Table of change in volume per atom, gap between filled and empty levels and distance to the site's neighbours for selenium-doped crystals that contain sulfur

This table covers change in volume per atom, gap between filled and empty levels and distance to the site's neighbours for 11 selenium-doped crystals that contain sulfur. The numbers come from calculations. They were run in Quantum ESPRESSO with PBEsol.

```
crystal     crystal structure                      defect  change in volume (%)  gap between filled and empty levels (eV)  mean distance to neighbours (Å)
VTl3S4                  I-43m  Se-doped, cell of 32 atoms                 0.547                                     1.748                            2.291
ZnS                    P6_3mc  Se-doped, cell of 48 atoms                 0.670                                     2.031                            2.410
CdS                  wurtzite  Se-doped, cell of 36 atoms                 0.788                                     1.008                            2.617
CoAsS                   P2_13  Se-doped, cell of 24 atoms                 0.453                                     0.000                            2.332
SbAsTe2S                  R3m  Se-doped, cell of 35 atoms                 0.750                                     0.000                            2.930
HgS               zinc blende  Se-doped, cell of 32 atoms                 0.803                                     0.000                            2.643
Be5SO4                    R3m  Se-doped, cell of 40 atoms                 1.237                                     0.272                            2.045
Pb2TeS                   R-3m  Se-doped, cell of 28 atoms                 0.723                                     0.389                            3.054
Tl3AsS3                   R3m  Se-doped, cell of 28 atoms                -0.706                                     0.000                            2.265
Zr3HfSi4S4               I4mm  Se-doped, cell of 24 atoms                 1.065                                     0.000                            2.720
Cu2ZnSnS4                 I-4  Se-doped, cell of 40 atoms                -0.175                                     0.374                            2.467
```

Averages help here. The 3 crystals that contain arsenic reach a mean gap between filled and empty levels of 0.000 eV. The rest give a mean of 0.728 eV. In this set, the distance to the site's neighbours does not follow the gap between filled and empty levels in any clear way.